Using VASP with PBEsol, we computed the formation energy and band gap of 13 crystals of space group I-4m2. The table gives the values. We did not compute the mean atomic mass. It was obtained from the chemical formula.

```
crystal	formation energy (eV/atom)	mean atomic mass (u)	band gap (eV)
Si12GeC3	0.2473	28	0.0
GaIn2Sb2P	-0.1009	96	0.0
Sn5TeSe4	-0.2052	104	0.0
SrNiAgP2	-0.5735	63	0.0
WSi2C3	0.2507	46	0.0
Al3GaIn4As8	-0.2856	76	0.4
B3SbAs2	0.1587	51	0.7
Zn5Te3Se2	-0.4854	87	1.0
Al2InAs2P	-0.3731	58	1.2
BaCu4PbO4	-1.0091	66	1.4
Sc5In2N7	-1.2318	39	1.7
MnZn2S3	-0.7187	47	1.7
Sc2AsPO8	-2.6718	27	4.1
```

There was a general trend in the table for the band gap to be smaller when the formation energy was higher. An exception to this was found in B3SbAs2 compared with SrNiAgP2: 0.1587 eV/atom against -0.5735 eV/atom for the formation energy, which is higher for B3SbAs2, but 0.7 eV against 0.0 eV for the band gap, which is larger for B3SbAs2.